### Mean nearest-neighbour distance, formation energy, effective electron mass and minimum direct gap in a set of crystals that contain barium

Listed below are 12 crystals that contain barium together with their mean nearest-neighbour distance, formation energy, effective electron mass and minimum direct gap, each obtained from an rSCAN calculation in VASP 6.6.1.

```
crystal    structure  mean nearest-neighbour distance (Å)  formation energy (eV/atom)  electron mass (mₑ)  minimum direct gap (eV)
BaSe       rock salt                               3.3208                       −2.36                0.42                    2.558
Ba4CdO5         I4/m                               2.5437                       −2.43                0.42                    2.638
Ba2AsCl         R-3m                               3.2814                       −1.98                0.47                    1.362
BaSrHf2O6      Fm-3m                               2.2362                       −3.74                0.48                    4.256
BaSrZr2O6      Fm-3m                               2.2594                       −3.63                0.51                    3.783
Ba2NaBrO6      Fm-3m                               2.0668                       −1.62                0.52                    1.422
BaSrZr2O6        R3m                               2.2344                       −3.63                0.53                    3.801
Ba2NaClO6      Fm-3m                               1.9882                       −1.45                0.55                    1.428
BaSrTi2O6      Fm-3m                               2.1396                       −3.46                0.62                    2.172
BaZrGa2O6     P4/mmm                               2.0565                       −2.51                0.68                    2.570
BaCaHf2O6       Amm2                               2.1537                       −3.69                0.69                    4.634
Ba2ScNbO6       Pmm2                               2.1468                       −3.42                0.96                    1.696
```

Crystals with a larger mean nearest-neighbour distance tend, on the whole, to have a smaller effective electron mass. One departure from the trend involves Ba2ScNbO6 and Ba2NaClO6. The mean nearest-neighbour distance is 2.1468 Å for Ba2ScNbO6 and 1.9882 Å for Ba2NaClO6, whereas the effective electron mass is 0.96 mₑ and 0.55 mₑ respectively, so the effective electron mass of Ba2ScNbO6 is larger despite its larger mean nearest-neighbour distance. In the same way, although the mean nearest-neighbour distance of BaCaHf2O6 (2.1537 Å) is larger than that of Ba2NaBrO6 (2.0668 Å), the effective electron mass of BaCaHf2O6 (0.69 mₑ) is larger than that of Ba2NaBrO6 (0.52 mₑ). At 3.3208 Å, the mean nearest-neighbour distance of BaSe exceeds that of every other entry, and at 1.9882 Å, the mean nearest-neighbour distance of Ba2NaClO6 is below all the rest.